The volume per atom and formation energy of crystals of space group P6_3/mmc that contain germanium

Calculated with PBE in VASP, the volume per atom and formation energy of 10 crystals of space group P6_3/mmc that contain germanium are set out below.

| crystal | volume per atom (Å³) | formation energy (eV/atom) |
|---|---|---|
| GeO2 | 21.3 | -1.490 |
| Lu2FeGe3 | 18.8 | -0.530 |
| Zr2Co3Ge | 14.3 | -0.501 |
| YCdGe | 22.6 | -0.457 |
| Pd2Ge | 15.3 | -0.389 |
| Li9Ge4 | 15.7 | -0.357 |
| Ni2Ge | 12.0 | -0.279 |
| Pt2Ge | 16.0 | -0.215 |
| Ca3Mn3SiGe2 | 21.6 | -0.160 |
| Al3In6Co3Ge | 18.0 | 0.046 |

No clear pattern links the volume per atom to the formation energy in these data. The values of formation energy span the interval between GeO2, with -1.490 eV/atom, and Al3In6Co3Ge, with 0.046 eV/atom.